## Computed values: electron affinity and ionisation energy of films with (11-20) faces

This table holds calculated electron affinity and ionisation energy for 9 films with (11-20) faces. The method was HSE06, run in the unnamed plane-wave code.

| crystal | crystal structure | film | electron affinity (eV) | ionisation energy (eV) |
|---|---|---|---|---|
| ZrZnN2(11-20) | P3m1 | 9.8 Å | 1.572 | 4.9 |
| Zn2Cd3Te3S2(11-20) | R3m | 4.3 Å | 3.101 | 6.2 |
| ZnAlPS(11-20) | R3m | 17.2 Å | 3.650 | 6.3 |
| La2MgMnO6(11-20) | R-3 | 5.5 Å | 3.917 | 6.9 |
| BaAgP(11-20) | P6_3/mmc | 8.9 Å | 2.397 | 3.5 |
| MgZn2P2(11-20) | P-3m1 | 9.8 Å | 3.665 | 5.0 |
| Sr2ScBiO6(11-20) | R-3 | 11.6 Å | 4.007 | 6.9 |
| In2S3(11-20) | R-3c | 13.1 Å | 5.477 | 6.9 |
| CdCN2(11-20) | R-3m | 8.8 Å | 2.264 | 5.6 |

- The electron affinity ranges from 1.572 eV for ZrZnN2(11-20) to 5.477 eV for In2S3(11-20).
- On the whole, a crystal with a larger electron affinity also has a higher ionisation energy. This is a tendency, not a law.
- MgZn2P2(11-20) is an exception. Its electron affinity is larger than that of Zn2Cd3Te3S2(11-20) (3.665 eV against 3.101 eV). Yet its ionisation energy is lower: 5.0 eV against 6.2 eV.
- Split the table in two. The 3 crystals that contain sulfur have a mean electron affinity of 4.076 eV. The others have a mean of 2.970 eV.